### Bulk modulus, shear modulus and minimum optical phonon frequency across crystals of space group R3

The numbers below are calculated, not measured: bulk modulus, shear modulus and minimum optical phonon frequency for 15 crystals of space group R3, obtained with PET-OMAD-S in UPET.

| crystal | bulk modulus (GPa) | shear modulus (GPa) | min. optical phonon at Γ (cm⁻¹) |
|---|---|---|---|
| Ag6BiPS6 | 39 | 7.81 | 11.93 |
| Cd6TeSe5 | 48 | 13.90 | 30.86 |
| AlGa7Sb2As6 | 56 | 32.40 | 56.92 |
| Zn2WGeO6 | 106 | 42.87 | 64.37 |
| MgZnSn2O6 | 152 | 62.99 | 123.40 |
| Si3Sn3N8 | 173 | 70.15 | 105.15 |
| MgZnGe2O6 | 175 | 78.75 | 130.62 |
| Zr6CN3 | 176 | 109.16 | 143.04 |
| Ru4Si3Pb | 180 | 75.95 | 106.35 |
| Ru4Si3Sn | 193 | 86.54 | 130.89 |
| ZrSi5C6 | 193 | 118.59 | 146.87 |
| MgZnSi2O6 | 197 | 101.37 | 150.87 |
| Co3PdSi4 | 214 | 90.02 | 138.27 |
| Ru4Si3C | 219 | 90.16 | 154.63 |
| Co3IrSi4 | 233 | 98.76 | 134.28 |

The highest minimum optical phonon frequency in the table belongs to Ru4Si3C (154.63 cm⁻¹). The lowest belongs to Ag6BiPS6 (11.93 cm⁻¹). Minimum optical phonon frequency and shear modulus broadly move in the same direction in this set: a higher minimum optical phonon frequency tends to come with a higher shear modulus. Compare Ru4Si3C with Zr6CN3. Although Ru4Si3C has the higher minimum optical phonon frequency, 154.63 cm⁻¹ against 143.04 cm⁻¹, its shear modulus of 90.16 GPa is lower than that of Zr6CN3, 109.16 GPa. Splitting the table helps here: 8 crystals contain silicon, with a mean minimum optical phonon frequency of 133.41 cm⁻¹, while the others average 80.16 cm⁻¹.